For 7 films with (110) faces, the table gives the electron affinity and band gap as PBE+D3 calculations in GPAW yield them. All calculations start from structures that PBE had already relaxed.

| crystal | crystal structure | film | electron affinity (eV) | band gap (eV) |
|---|---|---|---|---|
| SnS2(110) | I-42d | 6.5 Å | 4.541 | 1.697 |
| GaP(110) | zinc blende | 9.7 Å | 4.300 | 1.060 |
| CdTe(110) | zinc blende | 14.0 Å | 4.141 | 1.152 |
| InCuSe2(110) | I-42d | 6.2 Å | 4.091 | 0.869 |
| GaSb(110) | zinc blende | 8.8 Å | 4.020 | 0.537 |
| CsKTe3(110) | Cmc2_1 | 6.9 Å | 3.194 | 1.093 |
| MgO(110) | rock salt | 9.0 Å | 2.631 | 2.046 |

We find no clear connection between the electron affinity and the band gap among these crystals. GaSb(110) has the smallest band gap of the set and MgO(110) the largest, with 0.537 eV and 2.046 eV.